Minimum optical phonon frequency, formation energy and maximum zone-centre phonon frequency without LO shift across crystals of space group P-6m2

Using the unnamed code with r2SCAN, the minimum optical phonon frequency, formation energy and maximum zone-centre phonon frequency without LO shift were calculated for 11 crystals of space group P-6m2, and the results are collected below.

```
crystal   min. optical phonon at Γ (cm⁻¹)  formation energy (eV/atom)  max. phonon at Γ, no LO shift (cm⁻¹)
K2ZnCdP2                            54.19                       -0.50                                 325.7
TiAgPt2                             48.06                       -0.45                                 300.8
TaNb2CN2                           130.15                       -1.01                                 656.5
LaScO3                             104.48                       -3.44                                 656.0
HfNbV2N4                            89.36                       -1.30                                 683.9
LaPtSb                             -38.64                       -1.33                                 184.0
Ni2SeS                              97.32                       -0.30                                 243.2
BaPtSb                              55.12                       -1.09                                 172.7
Ge3C                                57.25                        0.59                                 783.3
ZrHfN2                             151.00                       -1.88                                 636.4
TiTaSi2                            137.97                       -0.36                                 418.3
```

Among the crystals listed, Ge3C has the highest formation energy (0.59 eV/atom) and LaScO3 the lowest (-3.44 eV/atom). No clear relation between formation energy and minimum optical phonon frequency is evident in this table.

A negative number among the phonon frequencies below stands for an imaginary frequency, which marks the structure as unstable in its present form. Calculations of this kind do not establish whether all of these crystals can be made, and some of them exist only on paper.